Point defects in crystals that contain magnesium and their computed distance to the site's neighbours and maximum atomic spin moment

For 8 point defects in crystals that contain magnesium, we calculated distance to the site's neighbours and maximum atomic spin moment with PBEsol as implemented in the unnamed code, and the results are collected below.

| crystal | crystal structure | defect | mean distance to neighbours (Å) | max. spin moment of an atom (μB) |
|---|---|---|---|---|
| MgVO3 | Cmcm | Fe-doped, cell of 40 atoms | 1.73 | 3.5 |
| Mg2Sc6O | Fm-3m | Mn-doped, cell of 36 atoms | 3.08 | 3.4 |
| Mg2ZnCd3O6 | Cm | Ni-doped, cell of 24 atoms | 1.94 | 1.4 |
| MgSiN2 | Pna2_1 | Sb-doped, cell of 32 atoms | 2.40 | 0.2 |
| MgGeN2 | Pna2_1 | Bi-doped, cell of 32 atoms | 2.20 | 0.2 |
| Mg2HfGeO6 | R3 | Bi-doped, cell of 40 atoms | 2.23 | 0.2 |
| MgO2 | Pa-3 | 12.5% B | 1.32 | 0.1 |
| Mg2PN3 | Cmc2_1 | Se-doped, cell of 36 atoms | 2.23 | 0.1 |

The maximum atomic spin moment and the distance to the site's neighbours appear to vary independently across this table.